### Point defects in crystals that contain tin compared by substitution energy, distance to the site's neighbours and change in volume per atom

The table below lists the substitution energy, distance to the site's neighbours and change in volume per atom of 11 point defects in crystals that contain tin, as calculated with PET-OMat-S in UPET.

\begin{tabular}{lrrrrr}
\hline
crystal & crystal structure & defect & substitution energy (eV) & mean distance to neighbours (Å) & change in volume (\%) \\
\hline
Fe3Sn & Fm-3m & Pb-doped, cell of 32 atoms & 1.4 & 2.65 & 0.876 \\
Ge3Sn2 & Cm & As-doped, cell of 30 atoms & 0.0 & 2.64 & 0.582 \\
Si4Ge5Sn & Cm & Ga-doped, cell of 30 atoms & 0.0 & 2.47 & 0.563 \\
Si3Ge3Sn2 & Cm & Ga-doped, cell of 32 atoms & -0.2 & 2.51 & 0.465 \\
CdSnSe2 & P4/mmm & Al-doped, cell of 32 atoms & 0.1 & 2.68 & -0.218 \\
ScAuSn & half-Heusler & As-doped, cell of 24 atoms & 0.5 & 2.84 & -0.765 \\
SiGe2Sn3N8 & Pm & V-doped, cell of 42 atoms & -2.1 & 1.86 & -0.993 \\
Sn & diamond & Mo-doped, cell of 32 atoms & 3.2 & 2.71 & -1.071 \\
Zn2GeSnO6 & R3 & Si-doped, cell of 40 atoms & -2.5 & 1.85 & -1.452 \\
ZnHgSn2Sb4 & I-4 & Al-doped, cell of 32 atoms & -0.1 & 2.72 & -1.613 \\
Si3Sn & R3m & Ga-doped, cell of 28 atoms & -0.3 & 2.40 & -1.623 \\
\hline
\end{tabular}

With 3.2 eV, Mo-doped Sn shows the highest substitution energy of the set, while Si-doped Zn2GeSnO6, with -2.5 eV, shows the lowest. In general, a higher substitution energy goes together with a larger distance to the site's neighbours in this set, although the relation is not strict.

The tendency does not hold for Pb-doped Fe3Sn and Al-doped ZnHgSn2Sb4. With a substitution energy of 1.4 eV, Pb-doped Fe3Sn exceeds Al-doped ZnHgSn2Sb4 (-0.1 eV) in this respect, but its distance to the site's neighbours of 2.65 Å is smaller than that of Al-doped ZnHgSn2Sb4, which is 2.72 Å. For the subset of 5 crystals that contain germanium, the average substitution energy amounts to -1.0 eV, whereas the other crystals give an average of 0.8 eV.

These are neutral defects. Their energies are referenced to atoms exchanged with the pure elements.